For 8 crystals of space group P6/mmm that contain boron, the formation energy, net spin moment per atom and volume per atom were calculated with VASP 6.6.1 at the PBE level and are given in the table.

```
crystal     formation energy (eV/atom)  net moment per atom (μB)  volume per atom (Å³)
LaYV8B2                           0.07                      0.00                  15.5
SrFe3NiB                          0.06                      1.14                  13.8
LaFe3CoB                         -0.12                      1.13                  13.6
YFeCo3B                          -0.33                      0.75                  12.5
Sc3Ni13B2                        -0.40                      0.08                  12.1
LuNi4B                           -0.52                      0.00                  12.0
Y3ZrFe14B6                       -0.30                      0.89                  11.9
Y2Co7B3                          -0.40                      0.32                  11.6
```

The formation energy is highest for LaYV8B2 (0.07 eV/atom) and lowest for LuNi4B (-0.52 eV/atom). For most crystals in the table, a larger volume per atom corresponds to a higher formation energy. One exception is Sc3Ni13B2. Its volume per atom is larger than that of Y3ZrFe14B6 (12.1 Å³ against 11.9 Å³), but its formation energy, -0.40 eV/atom, is lower than that of Y3ZrFe14B6, -0.30 eV/atom.

It should be kept in mind that these calculations do not establish whether each crystal can be made, and some are known only on paper.